# Surface energy, mean nearest-neighbour distance and band gap of films that contain selenium

The table lists the surface energy, mean nearest-neighbour distance and band gap of 11 films that contain selenium. All values were calculated with PBEsol in SIESTA 5.4.2.

```
crystal          crystal structure    film  surface energy (J/m²)  mean nearest-neighbour distance (Å)  band gap (eV)
NiTeSe(11-20)                 P3m1   7.5 Å                    0.9                               2.3801          0.000
ZnSe(110)              zinc blende   8.1 Å                    0.5                               2.4235          2.163
GaAgSe2(110)                 I-42d   8.6 Å                    0.4                               2.4495          1.462
KNi2Se2(100)                I4/mmm   5.8 Å                    0.7                               2.4695          0.000
PdSe2(111)                    Pa-3   7.2 Å                    0.8                               2.5187          0.000
CuSe(10-10)              NiAs type  13.4 Å                    0.7                               2.5471          0.000
MgCdSe2(11-20)                P3m1   8.6 Å                    0.4                               2.5721          2.174
CdSnTeSe(11-20)                R3m   6.4 Å                    0.4                               2.7533          1.382
Cd2TeSe(100)                P4/nmm   6.2 Å                    0.6                               2.7780          0.000
SnPbSe2(100)                P4/nmm   8.7 Å                    0.4                               2.8398          0.780
BaSe(001)                rock salt   6.6 Å                    0.4                               3.1698          2.384
```

Crystals with a higher surface energy mostly have a smaller band gap. The tendency has exceptions. Compare ZnSe(110) with SnPbSe2(100). The surface energy of ZnSe(110) is higher, at 0.5 J/m² versus 0.4 J/m². Its band gap, at 2.163 eV versus 0.780 eV, is larger all the same.